We ran PBE in CP2K on 8 crystals of space group P1. What came out is the volume per atom and band gap you see in the table.

| crystal | volume per atom (Å³) | band gap (eV) |
|---|---|---|
| Y2AlGa2InN6 | 14.2 | 2.10 |
| ZrTiSi2N4O2 | 14.7 | 2.67 |
| Al2Ga4As3P3 | 22.4 | 1.12 |
| PtSn3P2 | 23.9 | 0.00 |
| Ga4In2As3P3 | 24.2 | 0.27 |
| AlGa5Sb2As4 | 26.0 | 0.00 |
| HfSn3TeSe2S5 | 26.6 | 0.00 |
| SnPbTeSe | 32.7 | 0.00 |

- Mean band gap: 0.00 eV for the 3 crystals that contain tin, 1.23 eV for the others.
- Put the band gap next to the volume per atom. Mostly, when one goes up, the other goes down.
- But look at ZrTiSi2N4O2 and Y2AlGa2InN6. ZrTiSi2N4O2 has the larger band gap, 2.67 eV against 2.10 eV. Yet its volume per atom is larger: 14.7 Å³ against 14.2 Å³.